# The maximum atomic spin moments of crystals that contain sulfur

For 10 crystals that contain sulfur, the maximum atomic spin moments were computed with LDA in SIESTA, and the results appear in the table. The calculations started from structures that had already been relaxed with PBE. No calculation was needed for the mean atomic mass, which followed from each formula.

```
crystal,mean atomic mass (u),max. spin moment of an atom (μB)
FeAuSO (Cmme),75.2,3.35
MnPbS3 (P6_3mc),71.7,2.60
Ti3NiCu2S8 (R-3m),41.8,0.00
MnCd2SeS2 (P3m1),70.5,4.59
NiS (rock salt),45.4,0.00
SrMnS3 (P6_3mc),47.7,2.64
Fe3Se2S (P-3m1),59.6,2.85
Fe3Co3S8 (R-3m),42.9,1.37
NaCrSeS (R3m),46.5,2.95
NbCrS2O2 (Cmmm),40.2,2.54
```

Crystals with a larger maximum atomic spin moment mostly had a higher mean atomic mass as well. The tendency did not hold for NaCrSeS and MnPbS3. Although NaCrSeS had the larger maximum atomic spin moment, 2.95 μB against 2.60 μB, its mean atomic mass was lower (46.5 u against 71.7 u).

The expected order also failed to hold for NbCrS2O2 and NiS. It was NbCrS2O2 that had the larger maximum atomic spin moment, 2.54 μB against 0.00 μB, but the mean atomic mass of NbCrS2O2 was lower, 40.2 u against 45.4 u for NiS. Although the maximum atomic spin moment of MnPbS3 (2.60 μB) was close to that of SrMnS3 (2.64 μB), their mean atomic masses differed markedly, at 71.7 u and 47.7 u. The mean maximum atomic spin moment was 3.46 μB for the 3 crystals that contain selenium and 1.79 μB for the remainder. Calculations of this kind did not show whether all of these crystals could actually be made, and some of them existed only on paper.